The table lists the band gap and density of 10 crystals of space group P1, calculated with PBE+D3(BJ) in VASP 6.6.1.

```
crystal       band gap (eV)  density (g/cm³)
PtSeS                  0.00              9.1
NbWMoS6                0.00              6.0
Ga3InSe4               0.65              5.6
YTaBr7Cl               1.48              4.5
HfTiBrCl7              2.17              3.4
ZrHf2TiCl16            2.47              3.3
Sb3As5O12              3.21              4.7
SiGe2CN4O2             3.37              4.1
Mg2Zn2Br3Cl5           3.68              3.5
Be4I5Br3               4.23              4.0
```

As a rule, the band gap is smaller where the density is higher. The tendency does not hold for SiGe2CN4O2 and HfTiBrCl7. Although SiGe2CN4O2 has a higher density (4.1 g/cm³ against 3.4 g/cm³), its band gap is larger than that of HfTiBrCl7 (3.37 eV against 2.17 eV).